For 10 silver-doped crystals, I give the change in volume per atom and maximum gap near the Fermi level below. These are calculated values, obtained with PBEsol as implemented in the unnamed code.

```
crystal     crystal structure                      defect  change in volume (%)  max. gap near the Fermi level (eV)
HfTiO4                  F-43m  Ag-doped, cell of 24 atoms                  0.71                               3.573
ZnAl2O4                spinel  Ag-doped, cell of 56 atoms                  1.35                               3.130
Na2Be2O3               P2_1/c  Ag-doped, cell of 28 atoms                  1.18                               3.061
ZrO2                   P2_1/c  Ag-doped, cell of 24 atoms                  0.97                               2.672
YCuO2                    R-3m  Ag-doped, cell of 28 atoms                  0.80                               2.619
SnSiO4                    I-4  Ag-doped, cell of 30 atoms                 -2.63                               1.844
MgSe                rock salt  Ag-doped, cell of 54 atoms                  0.08                               1.423
CdCu2SiS4              Pmn2_1  Ag-doped, cell of 32 atoms                 -0.54                               1.229
MgHgS2                     Cm  Ag-doped, cell of 32 atoms                 -0.06                               0.864
Cd2Si2As3P                 C2  Ag-doped, cell of 32 atoms                 -0.67                               0.858
```

Ag-doped HfTiO4 has the largest maximum gap near the Fermi level here (3.573 eV), while Ag-doped Cd2Si2As3P has the smallest (0.858 eV). As a rule, the maximum gap near the Fermi level is larger where the change in volume per atom is larger, with some exceptions. Compare Ag-doped MgHgS2 with Ag-doped SnSiO4: Ag-doped MgHgS2 has the larger change in volume per atom (-0.06 % versus -2.63 %), but a maximum gap near the Fermi level (0.864 eV) that is smaller than that of Ag-doped SnSiO4 (1.844 eV). For the 6 entries that contain oxygen, the mean maximum gap near the Fermi level comes to 2.817 eV. For the others it is 1.094 eV.